# The surface energy, ionisation energy and mean nearest-neighbour distance of films that contain cadmium from calculations

For 14 films that contain cadmium, we compute the surface energy, ionisation energy and mean nearest-neighbour distance with PBEsol, using VASP 6.6.1, and collect the results in the table below.

```
crystal            crystal structure    film  surface energy (J/m²)  ionisation energy (eV)  mean nearest-neighbour distance (Å)
Na2CdSnSe4(010)                 C2/m   9.9 Å                  0.391                     4.9                                2.680
SrCd2Sb2(11-20)                P-3m1   9.4 Å                  0.526                     4.0                                2.924
Cd3TeSeS(100)                   Imm2   6.5 Å                  0.348                     5.3                                2.580
KCdSb(100)                    P4/nmm   9.6 Å                  0.370                     3.2                                3.064
CdZnS2(11-20)                   P3m1   3.9 Å                  0.331                     6.3                                2.296
CaZnCdSb2(11-20)                P3m1   4.5 Å                  0.485                     4.7                                2.794
V2CdO6(010)                     C2/m   7.2 Å                  0.508                     7.5                                1.740
MgCd2Te2Se(010)                   Cm   4.5 Å                  0.271                     5.7                                2.614
MnCdTe2(11-20)                  P3m1   4.5 Å                  0.285                     5.0                                2.672
Zn4CdS5(11-20)                   R3m   3.8 Å                  0.382                     6.1                                2.261
CdTe(10-10)                 wurtzite  15.9 Å                  0.237                     5.3                                2.779
MgZnCd2O4(11-20)                P3m1   5.1 Å                  0.913                     5.6                                1.993
MgZn3CdSe5(11-20)                R3m   6.1 Å                  0.398                     5.8                                2.430
CdCl2(001)                      Pnnm   3.9 Å                  0.124                     7.8                                2.509
```

At 7.8 eV, the ionisation energy of CdCl2(001) is the highest ionisation energy in the table. The lowest ionisation energy belongs to KCdSb(100), with 3.2 eV. The ionisation energy and the mean nearest-neighbour distance mostly move in opposite directions: a higher ionisation energy usually comes with a smaller mean nearest-neighbour distance. Compared with MgZnCd2O4(11-20), CdCl2(001) goes against the trend. It has a higher ionisation energy, 7.8 eV instead of 5.6 eV, and still its mean nearest-neighbour distance of 2.509 Å is larger than the 1.993 Å of MgZnCd2O4(11-20). If we split the table, the 3 crystals that contain antimony reach a mean ionisation energy of 4.0 eV, and the rest reach 5.9 eV. With an ionisation energy of 5.7 eV for MgCd2Te2Se(010) and 5.6 eV for MgZnCd2O4(11-20), the two crystals are almost equal in this respect, yet the mean nearest-neighbour distance is 2.614 Å for MgCd2Te2Se(010) and 1.993 Å for MgZnCd2O4(11-20).